Minimum direct gaps for a set of crystals that contain lead

Calculations with PW91 in FLEUR gave the minimum direct gaps of 12 crystals that contain lead, which are collected in this table. The crystal structures had been relaxed with PBE before these calculations. Unlike the other columns, the mean atomic mass followed directly from the chemical formula.

```
crystal                    minimum direct gap (eV)  mean atomic mass (u)
Pb2TeS (P4/mmm)                              0.150                143.51
SnPbTeSe (R3m)                               0.253                133.12
Pb2SeS (R-3m)                                0.462                131.36
Pb5TeS4 (C2/m)                               0.591                129.18
CaPbSe2 (P4/mmm)                             0.758                101.31
PbF2 (fluorite)                              4.580                 81.73
YPb2BiO6 (Fm-3m)                             1.943                 80.83
HfTiPb2O6 (P4/mmm)                           1.705                 73.68
PbZrO3 (cubic perovskite)                    2.448                 69.28
NaPb2IO6 (Fm-3m)                             2.576                 66.03
Sr2HfPbO6 (Fm-3m)                            2.367                 65.69
Sr2ZrPbO6 (P4/mmm)                           1.882                 56.97
```

In most cases, a larger minimum direct gap went with a lower mean atomic mass. One counterexample was PbF2, whose minimum direct gap of 4.580 eV was larger than that of Sr2ZrPbO6, at 1.882 eV. Its mean atomic mass, 81.73 u, was nevertheless higher than the 56.97 u found for Sr2ZrPbO6.

A mean minimum direct gap of 0.331 eV was found for the 3 crystals that contain tellurium, compared with 2.080 eV for the remaining ones. The largest minimum direct gap in the table, 4.580 eV, was found for PbF2. The smallest, 0.150 eV, was found for Pb2TeS.